What follows are the calculated longitudinal speed of sound and mean nearest-neighbour distance of 7 crystals that contain silicon. The method was vdW-DF-C09, and the program was SIESTA 5.4.2.

| crystal | structure | longitudinal speed of sound (km/s) | mean nearest-neighbour distance (Å) |
|---|---|---|---|
| SiGe | zinc blende | 6.3 | 2.4221 |
| CaSiF6 | Fm-3m | 6.6 | 1.7786 |
| CdMoSiO6 | P312 | 6.4 | 1.8717 |
| Si2GeSn | P-4m2 | 5.5 | 2.4932 |
| SiSn | zinc blende | 4.8 | 2.6183 |
| LiGaSi | half-Heusler | 6.0 | 2.5411 |
| Ni3Si | Cu3Au type | 6.8 | 2.4533 |

Crystals with a higher longitudinal speed of sound tend to have a smaller mean nearest-neighbour distance. Ni3Si and CdMoSiO6 go against this tendency. Ni3Si has the higher longitudinal speed of sound, 6.8 km/s against 6.4 km/s. Yet its mean nearest-neighbour distance is larger, 2.4533 Å against 1.8717 Å. The mean nearest-neighbour distance is largest for SiSn (2.6183 Å) and smallest for CaSiF6 (1.7786 Å).